Formation energies of crystals of space group Cmm2

For 12 crystals of space group Cmm2, we calculated the formation energies with PBE, using CP2K 2026.2. The results are collected in the table below. Unlike the other columns, the mean atomic mass is simply worked out from the formula.

```
crystal      mean atomic mass (u)  formation energy (eV/atom)
Zr2GeSn2C3                     66                        0.43
ZrFe3Mo3Sn6                    97                        0.07
ZrFe3Mo3Ge6                    76                       −0.16
Al5Cu4Rh3                      58                       −0.21
ZrFe3Mo3Si6                    55                       −0.32
Ta2Nb2C3N                      75                       −0.51
Ta2Nb2CN3                      75                       −1.03
W2SiGeO8                       50                       −1.87
Zr2SiGeO8                      34                       −2.58
HfTiTa2O8                      60                       −3.01
Zr2HfTiO8                      45                       −3.32
ZrHf2TiO8                      52                       −3.37
```

In most cases, the crystal with the higher formation energy also has the higher mean atomic mass. An example that does not fit is Al5Cu4Rh3, whose formation energy (−0.21 eV/atom) is higher than that of Ta2Nb2CN3 (−1.03 eV/atom), although its mean atomic mass (58 u) is lower than that of Ta2Nb2CN3 (75 u). At the top of the range in formation energy sits Zr2GeSn2C3 with 0.43 eV/atom, and at the bottom ZrHf2TiO8 with −3.37 eV/atom.

Keep in mind that a calculation like this cannot tell whether each of these crystals can be made, and some are known only on paper.